## Effective electron mass and effective hole mass of crystals that contain zinc

This table holds calculated values of the effective electron mass and effective hole mass for 11 crystals that contain zinc. The calculations were done in SIESTA at the PBE+D3(BJ) level. Before these calculations, the structures were relaxed with a different method, PBE. The mean atomic mass is simply worked out from the formula, so it is not a result of the calculations.

```
crystal,electron mass (mₑ),mean atomic mass (u),hole mass (mₑ)
Zn2As2O7 (C2/m),0.27,35.69,1.77
Mg2ZnCdO4 (R3m),0.23,36.30,1.18
Mg2Zn2TeS3 (Pmm2),0.19,50.39,0.59
Zn5SeS4 (R3m),0.16,53.41,0.42
MgZn2Cd3S6 (P3m1),0.17,57.05,0.50
MgZn2CdTeS3 (Pmm2),0.15,61.41,0.52
MgZnSe2 (P6_3mc),0.13,61.91,0.35
Mg2Zn2TeSe3 (Fmm2),0.14,67.99,0.37
MgZn6Se7 (R3m),0.11,69.24,0.29
Zn2Cd2TeS3 (Pmm2),0.11,72.42,0.52
Zn2Cd5HgSe8 (P3m1),0.05,95.32,0.17
```

Crystals with a larger effective hole mass mostly have a larger effective electron mass as well, although this is a tendency rather than a strict rule. Compare Zn2Cd2TeS3 with Zn5SeS4. Although the effective hole mass of Zn2Cd2TeS3 (0.52 mₑ) is larger than that of Zn5SeS4 (0.42 mₑ), the effective electron mass of Zn2Cd2TeS3 (0.11 mₑ) is smaller than that of Zn5SeS4 (0.16 mₑ). For the 5 crystals that contain selenium, the mean effective hole mass comes to 0.32 mₑ. The remaining crystals average 0.85 mₑ.